Computed density of states near the Fermi level, distance to the site's neighbours and change in volume per atom of selected point defects in crystals that contain tantalum

The following table summarises the density of states near the Fermi level, distance to the site's neighbours and change in volume per atom of 7 point defects in crystals that contain tantalum, each calculated with PBE as implemented in VASP 6.6.1.

```
crystal   crystal structure                                             defect  DOS within 0.4 eV of the Fermi level (states/eV per atom)  mean distance to neighbours (Å)  change in volume (%)
TaW2                   Fmmm  12.5% Nb, −1.2% biaxial strain in the (001) plane                                                        0.6                             2.97                   0.7
Ta2NbAl9               Fmmm                          W-doped, cell of 36 atoms                                                        0.2                             2.82                  -0.7
TaNbC2                P-6m2                                            6.25% O                                                        0.4                             2.22                  -0.1
TaNb3N4               P-6m2                          W-doped, cell of 32 atoms                                                        0.1                             2.21                  -0.4
Ta2Si                I4/mcm                         Sn-doped, cell of 24 atoms                                                        0.6                             3.07                   1.0
TaNb2N3                Amm2                                              20% W                                                        0.1                             2.21                  -0.5
TaCo2Ru              P4/mmm                                             25% Pd                                                        1.1                             2.66                   0.5
```

The 4 crystals that contain niobium have a mean density of states near the Fermi level of 0.2 states/eV per atom, compared with 0.8 states/eV per atom for the remaining crystals. In most cases, a higher density of states near the Fermi level goes together with a larger change in volume per atom. The trend does not hold for W-doped Ta2NbAl9 and W-doped TaNb3N4. Although W-doped Ta2NbAl9 has the higher density of states near the Fermi level of the two (0.2 states/eV per atom against 0.1 states/eV per atom), its change in volume per atom is smaller than that of W-doped TaNb3N4 (-0.7 % against -0.4 %).